## Table of density, density of states near the Fermi level, formation energy and volume per atom for crystals that contain sodium

Each row gives one of 15 crystals that contain sodium. The columns hold the density, density of states near the Fermi level, formation energy and volume per atom, as calculated with PBEsol in VASP.

```json
[
  {"crystal": "BaNa6P (R-3m)", "density (g/cm³)": 1.613, "DOS within 0.2 eV of the Fermi level (states/eV per atom)": 0.511, "formation energy (eV/atom)": -0.043, "volume per atom (Å³)": 39.418},
  {"crystal": "Na6SiTe (Pmmm)", "density (g/cm³)": 1.637, "DOS within 0.2 eV of the Fermi level (states/eV per atom)": 0.266, "formation energy (eV/atom)": -0.173, "volume per atom (Å³)": 37.238},
  {"crystal": "NaBi3 (Cu3Au type)", "density (g/cm³)": 9.256, "DOS within 0.2 eV of the Fermi level (states/eV per atom)": 0.568, "formation energy (eV/atom)": -0.142, "volume per atom (Å³)": 29.149},
  {"crystal": "Na4MgAg (I422)", "density (g/cm³)": 2.147, "DOS within 0.2 eV of the Fermi level (states/eV per atom)": 0.427, "formation energy (eV/atom)": 0.050, "volume per atom (Å³)": 28.884},
  {"crystal": "Na2InPb (F-43m)", "density (g/cm³)": 5.707, "DOS within 0.2 eV of the Fermi level (states/eV per atom)": 0.620, "formation energy (eV/atom)": -0.119, "volume per atom (Å³)": 26.770},
  {"crystal": "NaIn (Fd-3m)", "density (g/cm³)": 4.688, "DOS within 0.2 eV of the Fermi level (states/eV per atom)": 0.232, "formation energy (eV/atom)": -0.155, "volume per atom (Å³)": 24.406},
  {"crystal": "Na3Au (Fm-3m)", "density (g/cm³)": 4.679, "DOS within 0.2 eV of the Fermi level (states/eV per atom)": 0.283, "formation energy (eV/atom)": -0.120, "volume per atom (Å³)": 23.593},
  {"crystal": "Na2AgSn (F-43m)", "density (g/cm³)": 5.212, "DOS within 0.2 eV of the Fermi level (states/eV per atom)": 0.387, "formation energy (eV/atom)": -0.136, "volume per atom (Å³)": 21.711},
  {"crystal": "Na6CS (P-6m2)", "density (g/cm³)": 1.786, "DOS within 0.2 eV of the Fermi level (states/eV per atom)": 0.228, "formation energy (eV/atom)": 0.152, "volume per atom (Å³)": 21.155},
  {"crystal": "NaAlGe (P4/nmm)", "density (g/cm³)": 3.223, "DOS within 0.2 eV of the Fermi level (states/eV per atom)": 0.145, "formation energy (eV/atom)": -0.196, "volume per atom (Å³)": 21.055},
  {"crystal": "Na2CdFeAs2 (P-4m2)", "density (g/cm³)": 4.883, "DOS within 0.2 eV of the Fermi level (states/eV per atom)": 0.744, "formation energy (eV/atom)": -0.153, "volume per atom (Å³)": 20.636},
  {"crystal": "Na2ZnPt (P4/mmm)", "density (g/cm³)": 6.663, "DOS within 0.2 eV of the Fermi level (states/eV per atom)": 0.265, "formation energy (eV/atom)": 0.079, "volume per atom (Å³)": 19.092},
  {"crystal": "NaTa2BiO6 (Fm-3m)", "density (g/cm³)": 8.947, "DOS within 0.2 eV of the Fermi level (states/eV per atom)": 0.350, "formation energy (eV/atom)": -2.270, "volume per atom (Å³)": 12.803},
  {"crystal": "NaLaTa2O6 (P4/mmm)", "density (g/cm³)": 8.053, "DOS within 0.2 eV of the Fermi level (states/eV per atom)": 0.270, "formation energy (eV/atom)": -2.852, "volume per atom (Å³)": 12.780},
  {"crystal": "NaCuO4 (Amm2)", "density (g/cm³)": 3.764, "DOS within 0.2 eV of the Fermi level (states/eV per atom)": 0.607, "formation energy (eV/atom)": -0.076, "volume per atom (Å³)": 11.069}
]
```

Of all entries, Na2CdFeAs2 shows the highest density of states near the Fermi level (0.744 states/eV per atom). The lowest density of states near the Fermi level belongs to NaAlGe (0.145 states/eV per atom). No clear link between density of states near the Fermi level and density appears here. Na6SiTe and Na2ZnPt are close in density of states near the Fermi level: 0.266 states/eV per atom and 0.265 states/eV per atom. In density they are far apart: 1.637 g/cm³ and 6.663 g/cm³.